## Calculated minimum direct gaps of crystals of three elements

In the following table I have gathered the minimum direct gaps of 9 crystals of three elements, which were obtained from HSE06@PBE calculations carried out in GPAW. These calculations start from crystal structures which had been relaxed with PBE+D3(BJ) beforehand. It should be said that the mean atomic mass does not come from the calculations but simply from the formula of each crystal.

```
crystal,minimum direct gap (eV),mean atomic mass (u)
ZrHfCl8 (P2),5.233,55.3
YAlO3 (R3m),3.712,32.8
AlBN2 (R3),3.450,16.5
W4SeS7 (P3m1),1.902,86.6
NbBiBr8 (C2/m),1.443,94.1
W2TeSe3 (Pmc2_1),1.372,122.0
Cd3SeS2 (C2),1.329,80.1
TaSbBr8 (P2/m),1.223,94.2
HgPbTe2 (R3m),1.023,165.7
```

The two ends of the range of minimum direct gap are ZrHfCl8, with the largest minimum direct gap of 5.233 eV, and HgPbTe2, with the smallest minimum direct gap of 1.023 eV. The minimum direct gap and the mean atomic mass appear to be inversely linked, since a larger minimum direct gap generally comes with a lower mean atomic mass in this set. ZrHfCl8 does not follow this trend, however: its minimum direct gap is larger than that of AlBN2 (5.233 eV against 3.450 eV), yet its mean atomic mass, 55.3 u, is higher than the 16.5 u of AlBN2.